### Computed maximum shift of a host atom, outward shift of the neighbours and maximum gap near the Fermi level for indium vacancies

I ran r2SCAN calculations in VASP 6.6.1 for 9 indium vacancies, and the table below gives the maximum shift of a host atom, outward shift of the neighbours and maximum gap near the Fermi level that came out of them.

| crystal | crystal structure | defect | max. shift of a host atom (Å) | mean outward shift of neighbours (Å) | max. gap near the Fermi level (eV) |
|---|---|---|---|---|---|
| AlIn2N3 | P3m1 | In vacancy (site 2 of 2), cell of 23 atoms | 0.18 | 0.130 | 0.6 |
| ScInN2 | Pmc2_1 | In vacancy, cell of 31 atoms | 0.21 | 0.182 | 1.0 |
| InAgS2 | I-42d | In vacancy, cell of 31 atoms | 0.23 | -0.087 | 1.0 |
| InAgSe2 | I-42d | In vacancy, cell of 31 atoms | 0.24 | -0.161 | 0.6 |
| KInTe2 | I4/mcm | In vacancy, cell of 31 atoms | 0.32 | 0.288 | 1.5 |
| GaInP2 | P3m1 | In vacancy, cell of 35 atoms | 0.33 | -0.264 | 0.9 |
| AlGaIn4Sb6 | Pm | In vacancy (site 4 of 4), cell of 23 atoms | 0.34 | -0.245 | 0.3 |
| AlInAs2 | R3m | In vacancy, cell of 27 atoms | 0.42 | -0.272 | 0.8 |
| In3Sb2P | Imm2 | In vacancy (next to 2 P and 2 Sb), cell of 29 atoms | 0.47 | -0.265 | 0.3 |

The maximum shift of a host atom tends to move opposite to the outward shift of the neighbours, in the sense that crystals whose outward shift of the neighbours is larger mostly have a smaller maximum shift of a host atom. The In vacancy in KInTe2 and the In vacancy in AlIn2N3 go against the trend. With an outward shift of the neighbours of 0.288 Å, the In vacancy in KInTe2 lies above the In vacancy in AlIn2N3 at 0.130 Å, while its maximum shift of a host atom is larger, at 0.32 Å against 0.18 Å. For the In vacancy in GaInP2 and the In vacancy in In3Sb2P the outward shift of the neighbours is nearly the same, -0.264 Å against -0.265 Å, whereas the maximum shift of a host atom differs markedly, 0.33 Å against 0.47 Å.